The table gives calculated band gaps for 13 crystals that contain antimony. The calculations were done in the unnamed plane-wave code at the PBE0 level. The geometries were relaxed first, using PBE, and then kept fixed for these calculations. Only the mean atomic mass is not a calculated result here. It follows from the formula alone.

```
crystal              band gap (eV)  mean atomic mass (u)
BaSb2O6 (P-31m)              5.219                    53
Ta2NbSbO10 (Amm2)            5.216                    53
NaLiNbSbO6 (R3)              4.885                    34
Na3LiNb2Sb2O12 (R3)          4.756                    35
Na2NbSbO6 (R-3)              4.731                    36
InAlSb2 (R3m)                1.435                    96
Al2Ga3Sb5 (R3m)              1.286                    87
Ga3SbAs2 (I-4m2)             1.191                    80
GeSnBi2Sb2Te8 (P2)           0.903                   134
Ga4SbAsP2 (R3m)              0.832                    67
Al4In3Sb4As3 (R3m)           0.681                    83
Ga2In2Sb3P (R3m)             0.503                    96
In2SbAs (I-42m)              0.000                   107
```

Looking at the band gap, the two ends are BaSb2O6 (5.219 eV) and In2SbAs (0.000 eV). Most of the time, the crystals whose band gap is larger are the ones whose mean atomic mass is lower. InAlSb2 and Ga4SbAsP2 depart from this pattern. The band gap is larger for InAlSb2 (1.435 eV) than for Ga4SbAsP2 (0.832 eV), yet the mean atomic mass of InAlSb2, at 96 u, is higher than the 67 u found for Ga4SbAsP2. On average, the band gap is 4.961 eV for the 5 crystals that contain oxygen and 0.854 eV for the rest.